Calculations with PBE+U in VASP were carried out for 10 crystals of space group Fdd2. The resulting band gap on the k-point mesh and maximum atomic spin moment are summarized in the table. A gap below 0.1 eV counts as zero. The mean atomic mass is not a result of the calculations but follows directly from the chemical formula.

\begin{tabular}{lrrr}
\hline
crystal & gap on the k-point mesh (eV) & mean atomic mass (u) & max. spin moment of an atom (μB) \\
\hline
LiTi2MnF10 & 0.00 & 25 & 4.67 \\
MnTl2Ge2O6 & 2.37 & 64 & 4.56 \\
K2FeC2O6 & 3.65 & 23 & 3.73 \\
Fe2Mo2O7 & 1.99 & 38 & 3.72 \\
Ti2Co2O7 & 1.23 & 30 & 3.05 \\
K2NiSi2O6 & 3.93 & 26 & 1.80 \\
NiAg2Ge2O6 & 0.81 & 47 & 1.78 \\
NaTiNi2F10 & 0.00 & 27 & 1.63 \\
Cr2Te2O9 & 1.39 & 39 & 1.32 \\
V2CdAs2O10 & 1.71 & 35 & 1.07 \\
\hline
\end{tabular}

Values of the maximum atomic spin moment range from 1.07 μB for V2CdAs2O10 to 4.67 μB for LiTi2MnF10. The mean atomic mass and the maximum atomic spin moment do not appear to be related in any systematic way here. The 3 crystals that contain nickel have a mean maximum atomic spin moment of 1.74 μB, compared with 3.16 μB for the remaining crystals.

Whether all of these crystals can be made is not shown by calculations of this kind, and several exist only on paper.